Values of change in volume per atom, density of states near the Fermi level and distance to the site's neighbours are given for 6 point defects in crystals that contain boron. All were obtained from BEEF-vdW calculations performed with VASP 6.6.1.

| crystal | crystal structure | defect | change in volume (%) | DOS within 0.4 eV of the Fermi level (states/eV per atom) | mean distance to neighbours (Å) |
|---|---|---|---|---|---|
| Ru2B3 | P6_3/mmc | Fe-doped, cell of 40 atoms | -1.0 | 0.2 | 2.13 |
| Fe2B | I4/mcm | 25% Ga | 11.5 | 0.7 | 2.34 |
| VB2 | P6/mmm | Ta-doped, cell of 24 atoms | 2.7 | 0.4 | 2.35 |
| TiB2 | P6/mmm | 6.25% Nb | 0.5 | 0.2 | 2.40 |
| MoB2 | P6/mmm | 12.5% Nb | 0.6 | 0.5 | 2.43 |
| Mo3B2 | P4/mbm | Nb-doped, cell of 30 atoms | 0.6 | 0.5 | 2.65 |

The density of states near the Fermi level and the change in volume per atom tend to increase together across the table. MoB2 with 12.5% Nb and Ta-doped VB2 are one exception. MoB2 with 12.5% Nb has the higher density of states near the Fermi level of the two, 0.5 states/eV per atom compared with 0.4 states/eV per atom, while its change in volume per atom, 0.6 %, is smaller than that of Ta-doped VB2, 2.7 %. Of the crystals listed, Fe2B with 25% Ga has the largest change in volume per atom (11.5 %) and Fe-doped Ru2B3 the smallest (-1.0 %).